# Calculated substitution energy and density of states near the Fermi level of boron-doped crystals that contain carbon

For 8 boron-doped crystals that contain carbon, I calculated the substitution energy and density of states near the Fermi level with r2SCAN in VASP 6.6.1. The results are in the table below.

```
crystal   crystal structure                     defect  substitution energy (eV)  DOS within 0.4 eV of the Fermi level (states/eV per atom)
Si7C                  P-4m2  B-doped, cell of 32 atoms                     1.596                                                      0.105
Si3C                   P3m1  B-doped, cell of 36 atoms                    −1.191                                                      0.134
ZrTi2C3               P-3m1  B-doped, cell of 24 atoms                     1.381                                                      0.172
Zr2Al4C5               R-3m  B-doped, cell of 33 atoms                     2.515                                                      0.203
NbSi3C4                P3m1  B-doped, cell of 32 atoms                     0.939                                                      0.265
WMoSi4C6               P3m1  B-doped, cell of 48 atoms                     1.675                                                      0.284
LaC2                 I4/mmm  B-doped, cell of 24 atoms                     0.853                                                      0.308
Ti3AlC                Pm-3m  B-doped, cell of 35 atoms                     1.153                                                      0.604
```

At 0.604 states/eV per atom, the density of states near the Fermi level of B-doped Ti3AlC is the highest in the table. That of B-doped Si7C, at 0.105 states/eV per atom, is the lowest. In this table, the density of states near the Fermi level and the substitution energy do not appear to be related in any clear way. All defects considered here are neutral. Their energies are given for atoms exchanged with the pure elements.